Below are 8 crystals of space group C2/m that contain nitrogen with their bulk modulus and density. All values were calculated with PET-OMAD-S using UPET.

```json
[
  {"crystal": "Sc3Ga2N5", "bulk modulus (GPa)": 210, "density (g/cm³)": 5.44},
  {"crystal": "Ti7NbN8", "bulk modulus (GPa)": 277, "density (g/cm³)": 5.94},
  {"crystal": "Sc4AlN5", "bulk modulus (GPa)": 209, "density (g/cm³)": 4.34},
  {"crystal": "LaSc6AlN8", "bulk modulus (GPa)": 184, "density (g/cm³)": 4.84},
  {"crystal": "Hf4CN3", "bulk modulus (GPa)": 257, "density (g/cm³)": 13.76},
  {"crystal": "Hf6CN5", "bulk modulus (GPa)": 262, "density (g/cm³)": 13.86},
  {"crystal": "ZrHf5N6", "bulk modulus (GPa)": 261, "density (g/cm³)": 12.92},
  {"crystal": "YSc4N5", "bulk modulus (GPa)": 191, "density (g/cm³)": 4.77}
]
```

On the whole, the density rises with the bulk modulus. Compare Ti7NbN8 with Hf4CN3: the bulk modulus is 277 GPa against 257 GPa, so higher for Ti7NbN8, while the density of Ti7NbN8 is lower, 5.94 g/cm³ against 13.76 g/cm³. Splitting the table, the 3 crystals that contain hafnium give a mean density of 13.51 g/cm³, and the rest give 5.07 g/cm³.